Lattice parameter c, band gap and volume per atom of crystals of space group R3c that contain oxygen, calculated values

The table lists 9 crystals of space group R3c that contain oxygen. For each, the lattice parameter c, band gap and volume per atom come from r2SCAN calculations run in the unnamed plane-wave code.

| crystal | c (Å) | band gap (eV) | volume per atom (Å³) |
|---|---|---|---|
| CdSnO3 | 14.03 | 1.50 | 12.391 |
| ZnSiO3 | 12.36 | 4.58 | 8.372 |
| NaTaO3 | 13.62 | 3.41 | 11.833 |
| ZnSnO3 | 14.02 | 2.00 | 11.239 |
| MgSiO3 | 12.42 | 6.44 | 8.362 |
| TiNiO3 | 13.81 | 2.00 | 9.996 |
| Ag3SbO4 | 10.89 | 0.00 | 15.415 |
| ZnGeO3 | 13.05 | 2.46 | 9.480 |
| CaTiO3 | 13.36 | 3.22 | 11.337 |

There is a tendency for the band gap to be smaller in crystals whose volume per atom is larger. NaTaO3 and TiNiO3 go against this. The volume per atom of NaTaO3 is larger (11.833 Å³ against 9.996 Å³), but its band gap is larger (3.41 eV against 2.00 eV). The volume per atom increases step by step along ZnSiO3 8.372 Å³, ZnGeO3 9.480 Å³, ZnSnO3 11.239 Å³, where only one element moves down a group.